# Table of band gap and ionisation energy, films with (110) faces

For 8 films with (110) faces, the band gap and ionisation energy were calculated with PBE in GPAW. The values are given below.

```
crystal,crystal structure,film,band gap (eV),ionisation energy (eV)
LiI(110),–,"11 Å, I at the surface",3.6,5.783
MgTe(110),zinc blende,9.2 Å,2.6,5.861
SiGe(110),zinc blende,"4.0 Å, H-capped",2.2,5.038
MgZn2O3(110),–,"10 Å, Mg at the surface",1.4,5.200
CdSe(110),–,"9 Å, Se at the surface",1.3,5.721
Cd2TeS(110),–,"9 Å, S at the surface",0.9,5.531
Mg2Si(110),–,"11 Å, Mg at the surface",0.3,3.956
ScCoTe(110),half-Heusler,4.3 Å,0.2,3.403
```

As a rule, the ionisation energy rises with the band gap in this table. An exception is SiGe(110): its band gap is larger than that of CdSe(110) (2.2 eV against 1.3 eV), yet its ionisation energy is lower (5.038 eV against 5.721 eV). The ionisation energy ranges from 3.403 eV for ScCoTe(110) to 5.861 eV for MgTe(110).